Table of net spin moment per atom and volume per atom for crystals of three elements

For this part of the report, 11 crystals of three elements were calculated with PBE in VASP, and their net spin moment per atom and volume per atom are given in the table. Unlike the other columns, the mean atomic mass did not come from the calculations, since it follows from the formula alone.

| crystal | net moment per atom (μB) | mean atomic mass (u) | volume per atom (Å³) |
|---|---|---|---|
| Fe3Ni3B2 (P2_1) | 0.9 | 46 | 9.6 |
| LuFeC4 (I4/mmm) | 0.0 | 46 | 8.9 |
| LaMn4P4 (I4/m) | 0.0 | 54 | 14.2 |
| V3Ni2Ge (Fd-3m) | 0.6 | 57 | 13.0 |
| NaCo3Ge2 (P6/mmm) | 0.3 | 58 | 14.6 |
| CrSbN (P4/nmm) | 0.1 | 63 | 16.6 |
| La2In11Ni15 (Cm) | 0.0 | 86 | 16.7 |
| V3Pt5C2 (P4/mbm) | 0.0 | 115 | 13.6 |
| Lu5Cr2In4 (Pbam) | 0.6 | 131 | 23.6 |
| V7Pt18Ir3 (P-3m1) | 0.2 | 159 | 14.9 |
| MnFePt6 (P4/mmm) | 1.1 | 160 | 15.0 |

I found that a higher mean atomic mass usually went together with a larger volume per atom. The trend was broken by V7Pt18Ir3 and La2In11Ni15: although the mean atomic mass of V7Pt18Ir3 (159 u) was higher than that of La2In11Ni15 (86 u), its volume per atom (14.9 Å³) was smaller than that of La2In11Ni15 (16.7 Å³). The mean volume per atom was 11.2 Å³ for the 3 crystals that contain iron and 15.9 Å³ for the remaining ones. The volume per atom ranged from 8.9 Å³ for LuFeC4 to 23.6 Å³ for Lu5Cr2In4.